The table lists the transverse speed of sound, Young's modulus, volume per atom and elastic constant C44 of 18 crystals of two elements. All values were calculated with rigid-ion Morse in LAMMPS 22 Jul 2025.

```
crystal            transverse speed of sound (km/s)  Young's modulus (GPa)  volume per atom (Å³)  C44 (GPa)
TiO2 (P3_121)                                   2.8                  49.97                19.191      11.59
MgO (P6_3mc)                                    3.3                  84.66                12.120      29.20
ZrO2 (I4_1/amd)                                 3.8                 185.90                14.248      32.17
BaO (NiAs type)                                 2.1                  69.27                20.886      34.29
SrO (NiAs type)                                 2.8                  97.39                17.165      38.25
MgO (wurtzite)                                  3.2                  77.79                12.059      40.75
ZnO (wurtzite)                                  2.6                 108.16                11.629      43.19
SiO2 (R32)                                      3.4                  62.80                16.185      44.64
CaO (rock salt)                                 4.4                 167.16                13.608      45.59
ZnO (zinc blende)                               2.6                 105.18                11.656      68.87
Al2O3 (R-3)                                     5.5                 305.59                 8.627      95.60
TiO2 (Pa-3)                                     4.9                 277.28                 9.926     102.54
MgO (rock salt)                                 5.4                 252.54                 9.530     105.12
GeO2 (Pa-3)                                     4.3                 321.27                 8.927     120.45
SnO2 (P4_2/mnm)                                 4.1                 296.17                11.967     125.46
SiO2 (P4_2/mnm)                                 6.0                 373.03                 8.353     129.30
TiO2 (rutile)                                   5.6                 330.94                10.467     134.83
TiO2 (P4_2/mnm)                                 5.6                 330.97                10.467     134.83
```

Crystals with a higher Young's modulus tend to have a smaller volume per atom. Compare ZrO2 and MgO (wurtzite). The Young's modulus is 185.90 GPa for ZrO2 and 77.79 GPa for MgO (wurtzite), so ZrO2 has the higher Young's modulus. Still, its volume per atom of 14.248 Å³ is larger than the 12.059 Å³ of MgO (wurtzite). By volume per atom, BaO comes out on top with 20.886 Å³ and SiO2 (P4_2/mnm) at the bottom with 8.353 Å³.